Crystals of space group P2_1/m: band gaps

Calculated values, PBE in VASP: band gaps for 9 crystals of space group P2_1/m, one row per crystal. I used structures relaxed beforehand with PBEsol. The mean atomic mass is fixed by the formula, so it is not part of the calculated results.

```
crystal,band gap (eV),mean atomic mass (u)
TiPtSi2,0.00,74.8
In2CuSn,0.00,103.0
NiPdSiGe,0.00,66.5
Ir2SiGe,0.00,121.3
ZrHfSe4,0.84,97.6
ZrHfS4,0.94,66.3
CdPbO2,0.97,87.9
ZrHfO4,4.29,55.6
SrSO3,4.44,33.5
```

Replacing one element by the next in its group, ZrHfO4 4.29 eV, ZrHfS4 0.94 eV, ZrHfSe4 0.84 eV, lowers the band gap each time. I see a tendency for the mean atomic mass to be lower where the band gap is larger. I note ZrHfSe4 as an exception. Against NiPdSiGe, it has the larger band gap (0.84 eV against 0.00 eV), while its mean atomic mass is higher (97.6 u against 66.5 u). I split the table: the 3 crystals that contain oxygen average 3.23 eV in band gap, the remaining ones 0.30 eV.